Below are density and volume per atom for 13 crystals of space group I4mm that contain sulfur, as obtained from calculations with PET-OMat-S in UPET. The column for mean atomic mass is computed from the formula alone.

```
crystal	density (g/cm³)	volume per atom (Å³)	mean atomic mass (u)
Mg2SnSe2S	4.3	22.8	60
RuMoS5	2.7	30.9	51
SnPb2SeS2	6.7	27.8	113
TaVS5	2.9	32.1	56
Cd2SnSe2S	6.1	24.2	89
VMoS5	2.4	30.6	44
SnPb4Se2S3	7.1	27.9	120
Cd4SnTe2S3	6.0	25.3	92
Ni6SbS2	7.4	13.4	60
FeCo8Se3S5	6.1	14.9	54
SnPb2Se2S	7.0	28.5	121
Sn5Te2SeS2	5.6	29.5	99
ZrMoS5	2.3	35.5	50
```

- The density ranges from 2.3 g/cm³ for ZrMoS5 to 7.4 g/cm³ for Ni6SbS2.
- Where the density is higher, the mean atomic mass is usually higher too.
- Compared with Sn5Te2SeS2, Ni6SbS2 has a higher density (7.4 g/cm³ against 5.6 g/cm³) but a lower mean atomic mass (60 u against 99 u), contrary to the tendency.
- Density is mean atomic mass over volume per atom. For Sn5Te2SeS2 the volume per atom is 29.5 Å³, for Ni6SbS2 it is 13.4 Å³. That gap is large enough that Sn5Te2SeS2 is less dense despite its heavier atoms.
- A second exception is FeCo8Se3S5 against Mg2SnSe2S: the density of FeCo8Se3S5 is higher (6.1 g/cm³ against 4.3 g/cm³), yet its mean atomic mass is lower (54 u against 60 u).
- The lower density of Mg2SnSe2S compared with FeCo8Se3S5 comes from the volume per atom alone. It is 22.8 Å³ in Mg2SnSe2S and 14.9 Å³ in FeCo8Se3S5, which more than compensates for the heavier atoms of Mg2SnSe2S.
- The density of Cd4SnTe2S3 (6.0 g/cm³) is close to that of FeCo8Se3S5 (6.1 g/cm³), while their mean atomic masses are 92 u and 54 u.